Maximum shift of a host atom and outward shift of the neighbours for a set of point defects in crystals that contain antimony

For 6 point defects in crystals that contain antimony, the maximum shift of a host atom and outward shift of the neighbours were calculated with r2SCAN using the unnamed code. The results are given in the table.

```
crystal     crystal structure                                                      defect  max. shift of a host atom (Å)  mean outward shift of neighbours (Å)
AlIn6Sb7                   R3           Al-on-In antisite (site 2 of 2), cell of 42 atoms                            0.1                                -0.129
AlGaInSb3                  Cm  Sb vacancy (next to 1 Al, 1 Ga and 2 In), cell of 35 atoms                            0.7                                -0.226
GaInSb2                   R3m           Ga-on-In antisite (site 2 of 2), cell of 32 atoms                            0.2                                -0.119
Ga6Sb3As2P                 Cm                  Ga vacancy (site 6 of 6), cell of 23 atoms                            0.5                                -0.205
CdSbO3                     R3                  Sb vacancy (site 1 of 2), cell of 29 atoms                            2.7                                 0.032
Ga6SbAsP4                C222           As-on-Ga antisite (next to 4 P), cell of 48 atoms                            0.2                                 0.144
```

Sorting the crystals by maximum shift of a host atom does not produce any clear ordering in outward shift of the neighbours.